The density and band gap of 12 crystals that contain calcium are given in the table below. None of these values is measured: each was calculated with r2SCAN in VASP.

\begin{tabular}{lrr}
\hline
crystal & density (g/cm³) & band gap (eV) \\
\hline
CaCu2Sn2 (P4/nmm) & 6.4 & 0.000 \\
CaCd2C3N6 (C2/m) & 3.9 & 3.051 \\
CaCl2 (fluorite) & 2.4 & 5.394 \\
CaCdSn2O6 (R3) & 6.1 & 2.508 \\
BaCaPd4Bi4 (I4/mmm) & 9.0 & 0.000 \\
CaSe (P6\_3/mmc) & 3.1 & 2.915 \\
CaGa2 (cubic Laves) & 4.9 & 0.000 \\
Ca3In (Fm-3m) & 3.0 & 0.000 \\
CaCl2 (Pnnm) & 2.2 & 6.063 \\
CaCuBi (P6\_3/mmc) & 7.0 & 0.000 \\
CaInGe (P-62m) & 5.1 & 0.000 \\
CaZnF4 (P4/mmm) & 4.2 & 5.024 \\
\hline
\end{tabular}

The density is highest for BaCaPd4Bi4, at 9.0 g/cm³, and lowest for CaCl2 (Pnnm), at 2.2 g/cm³. There is a general tendency for the band gap to be smaller where the density is higher. CaCdSn2O6 and Ca3In are a case where the tendency fails, since CaCdSn2O6 has the higher density (6.1 g/cm³ compared with 3.0 g/cm³) but a band gap that is larger (2.508 eV compared with 0.000 eV).